The table below lists the density, elastic constant C11, elastic constant C44 and volume per atom of 10 crystals of four elements, which we calculate with MACE-MPA-0 in MACE 0.3.16.

```
crystal             density (g/cm³)  C11 (GPa)  C44 (GPa)  volume per atom (Å³)
CsRbCl2O6 (R3m)                3.04      37.76       8.43                 21.03
Cd3HgTe2S2 (P3m1)              5.63      56.76      11.69                 31.58
Mg3HgSe2S2 (P3m1)              3.92      75.74      15.17                 26.22
Ga2In3Sb4As (R3m)              5.36      76.28      16.83                 32.37
Li2Mg4CoAu (R-3m)              4.50      97.06      24.53                 16.92
ZnBeSi2As4 (I-42m)             4.30     108.50      49.96                 20.78
Zr2HfSiO8 (I-4m2)              5.69     124.70       2.43                 12.57
ScFeBi2O6 (R-3)                7.47     221.16      42.36                 13.66
YScIn2N4 (R3m)                 6.61     298.00      78.80                 13.18
HfTiRuN3 (P3m1)                9.80     311.55      50.89                 10.43
```

Most crystals that have a higher elastic constant C44 also show a higher elastic constant C11. Compare Mg3HgSe2S2 with Zr2HfSiO8: Mg3HgSe2S2 has the higher elastic constant C44, 15.17 GPa against 2.43 GPa, while its elastic constant C11 of 75.74 GPa is lower than the 124.70 GPa of Zr2HfSiO8. YScIn2N4 shows the highest elastic constant C44 in the table, at 78.80 GPa, while Zr2HfSiO8 has the lowest, at 2.43 GPa. The elastic constant C44 of ZnBeSi2As4 (49.96 GPa) is close to that of HfTiRuN3 (50.89 GPa), while their elastic constants C11 differ clearly: 108.50 GPa against 311.55 GPa.